Table of band gaps for crystals that contain gallium

This table holds band gaps for 9 crystals that contain gallium. The values come from WC calculations in ABINIT 10.8.3. Geometries were relaxed with r2SCAN in a preceding step. The column for mean atomic mass is derived from the formula alone.

| crystal | mean atomic mass (u) | band gap (eV) |
|---|---|---|
| GaAgTeSe (Cm) | 96.04 | 0.00 |
| GaSb (I-4m2) | 95.74 | 0.00 |
| Al3GaSb2As2 (Pm) | 68.00 | 0.65 |
| LuGaO3 (R3m) | 58.54 | 1.30 |
| Al3GaSbAs2P (Pm) | 56.66 | 0.63 |
| Be2GaCuS4 (I-42m) | 34.94 | 2.13 |
| V2GaInO8 (P2) | 34.53 | 1.63 |
| GaBPN (Pmn2_1) | 31.38 | 0.91 |
| K2GaBO4 (F-43m) | 27.84 | 3.47 |

The band gap tends to be smaller where the mean atomic mass is higher. Compare Be2GaCuS4 and GaBPN: the mean atomic mass is 34.94 u against 31.38 u, the band gap 2.13 eV against 0.91 eV, so Be2GaCuS4 combines a higher mean atomic mass with a band gap that is larger. The band gap averages 2.13 eV over the 3 crystals that contain oxygen and 0.72 eV over all others.